**Crystals that contain oxygen: mean nearest-neighbour distance, formation energy and band gap**

We calculated the mean nearest-neighbour distance, formation energy and band gap of 10 crystals that contain oxygen. The method was PBE, and the program was SIESTA 5.4.2. The mean atomic mass is derived from the formula of each crystal. It is not an output of the calculations.

```
crystal,structure,mean atomic mass (u),mean nearest-neighbour distance (Å),formation energy (eV/atom),band gap (eV)
InAuO2,P6_3/mmc,85.95,2.118,-0.95,0.000
HfO2,P4_2/mnm,70.16,2.100,-3.53,3.792
BaSrHf2O6,I-42m,67.79,2.228,-3.47,3.791
La2O3,P6/mmm,65.16,2.477,-3.22,1.663
KScNb2O6,P4/mmm,36.59,2.150,-2.62,0.000
TiGaO3,cubic perovskite,33.12,2.099,-2.01,0.000
Na2RuO3,C2/m,32.51,2.132,-1.40,0.000
MgZnO2,Ima2,30.42,1.999,-2.04,1.835
MgZnO2,F-43m,30.42,2.001,-2.03,1.777
LiAlO2,P3m1,16.48,1.787,-2.50,1.919
```

Of all crystals listed, La2O3 has the largest mean nearest-neighbour distance (2.477 Å). LiAlO2 has the smallest mean nearest-neighbour distance (1.787 Å). Sorting by mean nearest-neighbour distance roughly sorts the crystals by mean atomic mass as well. Where the mean nearest-neighbour distance is larger, the mean atomic mass is usually higher. An example against the trend is La2O3. Its mean nearest-neighbour distance of 2.477 Å exceeds the 2.118 Å of InAuO2. Its mean atomic mass of 65.16 u is nonetheless lower than that of InAuO2, which is 85.95 u. KScNb2O6 and HfO2 form another exception. The mean nearest-neighbour distance of KScNb2O6 (2.150 Å) is larger than that of HfO2 (2.100 Å). The mean atomic mass of KScNb2O6 (36.59 u) is, however, lower than that of HfO2 (70.16 u). In mean nearest-neighbour distance, InAuO2 and Na2RuO3 are almost the same, with 2.118 Å and 2.132 Å. In mean atomic mass, they differ markedly, with 85.95 u and 32.51 u. PBE usually underestimates band gaps compared with measurement.